Using PBE within the unnamed code, we calculated the volume per atom, density and lattice parameter b of 6 crystals of space group Pm that contain silicon. The results are collected in the table.

```
crystal	volume per atom (Å³)	density (g/cm³)	b (Å)
Ni4Si3Ge	12.6	6.5	3.378
Ni5Pd2IrSi8	13.3	7.2	3.402
Ni8Si3Ge5	13.2	7.2	3.419
ZrTi3Si4	15.7	4.6	3.688
Co3PtSiGe	12.3	10.7	3.817
Si7Ge	20.8	2.7	3.874
```

The highest density in the table, 10.7 g/cm³, belongs to Co3PtSiGe, and the lowest, 2.7 g/cm³, to Si7Ge. With some exceptions, the crystals with a higher density show a smaller volume per atom.

A counterexample is given by Ni5Pd2IrSi8 and Ni4Si3Ge. With a density of 7.2 g/cm³, Ni5Pd2IrSi8 exceeds Ni4Si3Ge (6.5 g/cm³) in this respect, but its volume per atom, 13.3 Å³, is larger than the 12.6 Å³ found for Ni4Si3Ge. Although Ni5Pd2IrSi8 has the larger volume per atom, it is the denser of the two because its atoms are heavier on average, with a mean atomic mass of 57.70 u compared with 48.96 u for Ni4Si3Ge.